**Results for elemental crystals: Fermi velocity and density of states near the Fermi level**

Using Quantum ESPRESSO 7.5, the Fermi velocity and density of states near the Fermi level of 7 elemental crystals were calculated with WC. The results are tabulated below. The crystal structures had been relaxed beforehand with PBEsol.

| crystal | structure | mean Fermi velocity (×10⁵ m/s) | DOS within 0.2 eV of the Fermi level (states/eV per atom) |
|---|---|---|---|
| Au | I4/mmm | 13.71 | 0.29 |
| W | bcc | 8.28 | 0.47 |
| Bi | bcc | 13.72 | 0.64 |
| Al | fcc | 14.98 | 0.39 |
| Ta | bcc | 6.15 | 1.31 |
| Pd | fcc | 2.98 | 2.11 |
| Y | hcp | 2.58 | 1.95 |

Crystals with a higher density of states near the Fermi level mostly have a lower Fermi velocity. One exception is given by Bi and Au, with values of density of states near the Fermi level of 0.64 states/eV per atom and 0.29 states/eV per atom and values of Fermi velocity of 13.72 ×10⁵ m/s and 13.71 ×10⁵ m/s. Here the crystal with the higher density of states near the Fermi level, Bi, has the higher Fermi velocity. Pd shows the highest density of states near the Fermi level of the table and Au the lowest.